# Calculated lattice parameter a and density of states near the Fermi level for crystals of space group I-4m2 that contain carbon

Each row is one of 7 crystals of space group I-4m2 that contain carbon. The columns give the lattice parameter a and density of states near the Fermi level. These are calculated values (r2SCAN, the unnamed code).

| crystal | a (Å) | DOS within 0.2 eV of the Fermi level (states/eV per atom) |
|---|---|---|
| Zr4CN2 | 4.61 | 0.60 |
| TiWC | 4.25 | 0.50 |
| Nb4CN2 | 4.41 | 0.45 |
| HfTaNb2C4 | 4.51 | 0.29 |
| Ge2SnPb2C | 4.18 | 0.23 |
| Ge4C | 3.70 | 0.04 |
| Si5C | 3.58 | 0.03 |

As a rule, a larger lattice parameter a comes with a higher density of states near the Fermi level. There may be exceptions. Take HfTaNb2C4 and TiWC. The lattice parameter a of HfTaNb2C4 is larger (4.51 Å vs. 4.25 Å), but its density of states near the Fermi level is lower (0.29 states/eV per atom vs. 0.50 states/eV per atom). This goes against the trend.